Calculations with PBEsol in Quantum ESPRESSO gave the elastic constant C11, formation energy and minimum direct gap for 10 crystals of three elements, which are tabulated below.

| crystal | C11 (GPa) | formation energy (eV/atom) | minimum direct gap (eV) |
|---|---|---|---|
| AlAgTe2 (I-42d) | 66.5 | −0.28 | 1.1 |
| Cu2HgI4 (I-42m) | 32.0 | −0.38 | 0.6 |
| Zn5Te4Se (I-4) | 79.7 | −0.44 | 1.2 |
| NbCu3Se4 (P-43m) | 89.5 | −0.49 | 1.8 |
| YVSe4 (I4_1/amd) | 95.3 | −0.98 | 0.4 |
| HfZnN2 (R-3m) | 451.6 | −1.03 | 2.6 |
| LiTaSe2 (P6_3/mmc) | 171.0 | −1.05 | 1.5 |
| Ca2BeN2 (I4/mmm) | 181.2 | −1.07 | 1.1 |
| Y3GaN4 (R-3m) | 302.2 | −1.39 | 1.3 |
| BaSiO3 (cubic perovskite) | 289.3 | −2.65 | 1.6 |

Of the crystals listed, HfZnN2 had the highest elastic constant C11 (451.6 GPa) and Cu2HgI4 the lowest (32.0 GPa). A higher formation energy was, as a rule, accompanied by a lower elastic constant C11.

The tendency did not hold for HfZnN2 compared with Ca2BeN2: with a higher formation energy (−1.03 eV/atom against −1.07 eV/atom), HfZnN2 had a higher elastic constant C11, 451.6 GPa against 181.2 GPa. Averaged over the 3 crystals that contain nitrogen, the elastic constant C11 was 311.7 GPa. The remaining crystals averaged 117.6 GPa.